## Ionisation energy and band gap of films with (010) faces

The following data cover 10 films with (010) faces. For each crystal they give the ionisation energy and band gap, calculated with PBEsol in the unnamed plane-wave code.

```
crystal	crystal structure	film	ionisation energy (eV)	band gap (eV)
MgTa2O6(010)	Pmn2_1	11.0 Å	7.26	3.6
CaF2(010)	Pnma	5.3 Å	8.48	6.9
Ga2In2Te5S(010)	Cm	8.3 Å	5.36	1.2
RbTlTe(010)	Pnma	5.1 Å	2.88	1.5
Ag2SiTe3(010)	Cmc2_1	11.4 Å	4.96	0.6
Ge3Sn3Te3SeS2(010)	Cm	6.2 Å	4.53	0.5
ScInN2(010)	Cm	5.3 Å	4.45	1.0
ZnCdHg4Se6(010)	Cm	19.2 Å	5.39	0.3
MgHgS2(010)	Cm	6.2 Å	5.92	1.9
SiO2(010)	Pna2_1	14.1 Å	8.03	3.8
```

At 8.48 eV, the ionisation energy of CaF2(010) is the highest in the set. At 2.88 eV, that of RbTlTe(010) is the lowest. Where the ionisation energy is higher, the band gap is usually larger as well. The trend does not hold for ZnCdHg4Se6(010) relative to RbTlTe(010). The ionisation energy is higher for ZnCdHg4Se6(010) (5.39 eV) than for RbTlTe(010) (2.88 eV). The band gap of ZnCdHg4Se6(010) (0.3 eV) is nonetheless smaller than that of RbTlTe(010) (1.5 eV). The 4 crystals that contain tellurium have a mean ionisation energy of 4.43 eV. The remaining crystals average 6.59 eV.